For 6 crystals of space group P3_221, the elastic constant C13, lattice parameter a and bulk modulus were calculated with SevenNet-l3i5 using SevenNet, and the results are collected in the table below.

| crystal | C13 (GPa) | a (Å) | bulk modulus (GPa) |
|---|---|---|---|
| SnO2 | 9.0 | 5.4315 | 15.3 |
| AlAsO4 | 17.7 | 5.1324 | 30.7 |
| GeO2 | 25.1 | 5.1008 | 38.9 |
| SiO2 | 8.2 | 5.0282 | 30.7 |
| AlNO4 | 51.4 | 4.5803 | 72.5 |
| GaNO4 | 56.0 | 4.5351 | 75.8 |

At the top of the range for bulk modulus is GaNO4, with 75.8 GPa. At the bottom is SnO2, with 15.3 GPa. Crystals with a higher elastic constant C13 tend to have a higher bulk modulus as well, although the trend is not perfect.

Compare SnO2 with SiO2: SnO2 has the higher elastic constant C13 (9.0 GPa against 8.2 GPa) but the lower bulk modulus (15.3 GPa against 30.7 GPa). The bulk modulus does not change in one direction along the series SiO2 30.7 GPa, GeO2 38.9 GPa, SnO2 15.3 GPa, even though only one element is replaced down its group.